Calculated volume per atom, Young's modulus and formation energy of crystals of two elements

Table contents: volume per atom, Young's modulus and formation energy of 13 crystals of two elements, from PBE calculations performed with GPAW. Mean atomic masses are derived from the formulae and do not result from the calculations.

| crystal | structure | mean atomic mass (u) | volume per atom (Å³) | Young's modulus (GPa) | formation energy (eV/atom) |
|---|---|---|---|---|---|
| CsI | CsCl type | 129.91 | 50.894 | 13.85 | -1.65 |
| ZnO | zinc blende | 40.69 | 12.322 | 111.80 | -1.41 |
| CdSe | P6_3/mmc | 95.69 | 28.194 | 39.32 | -0.52 |
| NiSi | P2_13 | 43.39 | 11.574 | 123.99 | -0.39 |
| Li9Ge4 | P6_3/mmc | 27.15 | 15.875 | 60.69 | -0.35 |
| InAu | rock salt | 155.89 | 23.713 | 26.07 | -0.19 |
| Fe3Pt | Cu3Au type | 90.65 | 13.136 | 76.72 | -0.07 |
| Cu3Au | Cu3Au type | 96.90 | 13.669 | 123.44 | -0.04 |
| TeSe5 | C2 | 87.08 | 29.446 | 20.21 | 0.00 |
| MgAl | R-3m | 25.64 | 19.499 | 70.65 | 0.02 |
| GeSn | P3m1 | 95.67 | 29.983 | 62.87 | 0.08 |
| GeAs3 | Im-3m | 74.35 | 20.208 | 127.78 | 0.10 |
| ZnBe5 | P6/mmm | 18.41 | 9.443 | 218.26 | 0.13 |

- The Young's modulus of ZnBe5, 218.26 GPa, is the maximum of the set. The minimum, 13.85 GPa, belongs to CsI.
- Crystals with a higher Young's modulus tend to have a smaller volume per atom.
- Compared with Fe3Pt, GeAs3 has a higher Young's modulus (127.78 GPa against 76.72 GPa), while its volume per atom is larger (20.208 Å³ against 13.136 Å³).

As PBE tends to overestimate volumes slightly, the calculated densities are expected to be slightly low.